## Crystals of space group P3m1: Young's modulus and elastic constant C13

For 20 crystals of space group P3m1 I have computed the Young's modulus and elastic constant C13 with PET-OMat-S+D3(BJ), using UPET 0.3.1. The results are collected in the table below. The mean atomic mass is derived from the formula of each crystal and not from the calculations.

| crystal | Young's modulus (GPa) | C13 (GPa) | mean atomic mass (u) |
|---|---|---|---|
| In2TeSe | 36 | 15.3 | 109.1 |
| Al3Ga5Te8 | 38 | 4.5 | 90.6 |
| Al5Ga3Te2Se3S3 | 46 | 10.9 | 58.3 |
| ZrPI | 47 | 11.9 | 83.0 |
| Be2SbI | 48 | 3.2 | 66.7 |
| NaLi5Bi2 | 49 | 5.1 | 59.5 |
| GaInS2 | 49 | 10.6 | 62.2 |
| Ge2Sn2SeS7 | 50 | 16.2 | 57.2 |
| Ga8Se5S3 | 51 | 9.8 | 65.6 |
| MgZn2CdSe2S2 | 57 | 39.5 | 61.2 |
| Zn3CdSe2S2 | 66 | 40.9 | 66.3 |
| ZrHf2Se5S | 69 | 12.6 | 97.2 |
| Ga4B2Sb3As3 | 71 | 47.6 | 74.2 |
| Ga4In2Sb3As3 | 72 | 28.1 | 91.5 |
| AlGa2In3As6 | 75 | 32.0 | 80.0 |
| Al2AsP | 108 | 38.9 | 40.0 |
| Al3Ga3AsP5 | 114 | 38.0 | 43.3 |
| Al2GaP3 | 122 | 43.6 | 36.1 |
| SiSnC2 | 284 | 57.8 | 42.7 |
| ScAlGaN3 | 348 | 98.5 | 30.6 |

The highest Young's modulus in the table belongs to ScAlGaN3 and the lowest to In2TeSe. A higher elastic constant C13 goes, in most cases, with a higher Young's modulus. A counterexample: In2TeSe (elastic constant C13 15.3 GPa, Young's modulus 36 GPa) and NaLi5Bi2 (elastic constant C13 5.1 GPa, Young's modulus 49 GPa). The elastic constant C13 of In2TeSe is higher, yet its Young's modulus is lower. MgZn2CdSe2S2 and Ga4In2Sb3As3 also run against the tendency: the elastic constant C13 is 39.5 GPa for MgZn2CdSe2S2 and 28.1 GPa for Ga4In2Sb3As3, yet the Young's modulus is 57 GPa for MgZn2CdSe2S2 and 72 GPa for Ga4In2Sb3As3, so the Young's modulus of MgZn2CdSe2S2 is lower.